### Table of mean nearest-neighbour distance, elastic constant C11 and bulk modulus for crystals of space group R-3m that contain selenium

This table covers 7 crystals of space group R-3m that contain selenium. For each one it gives the mean nearest-neighbour distance, elastic constant C11 and bulk modulus. We calculated these with PBE+D3(BJ), using the unnamed code.

```
crystal	mean nearest-neighbour distance (Å)	C11 (GPa)	bulk modulus (GPa)
NaAsSe2	2.766	99.5	47.07
Sb2Se3	2.836	93.5	40.30
NaBiSe2	2.956	81.7	40.09
In2Se3	2.720	97.1	39.57
Bi3SbSe6	2.867	88.5	39.28
Bi4Te3Se3	3.004	81.0	39.03
Bi2Te2Se	3.057	79.3	37.58
```

- The elastic constant C11 is highest for NaAsSe2, at 99.5 GPa. It is lowest for Bi2Te2Se, at 79.3 GPa.
- In most cases, a higher elastic constant C11 goes with a smaller mean nearest-neighbour distance. There may be exceptions.
- NaAsSe2 does not fit the trend when compared with In2Se3. It has the higher elastic constant C11 of the two (99.5 GPa and 97.1 GPa). However, its mean nearest-neighbour distance is larger (2.766 Å and 2.720 Å).
- The 4 crystals that contain bismuth have a mean elastic constant C11 of 82.6 GPa. For the rest, the mean is 96.7 GPa.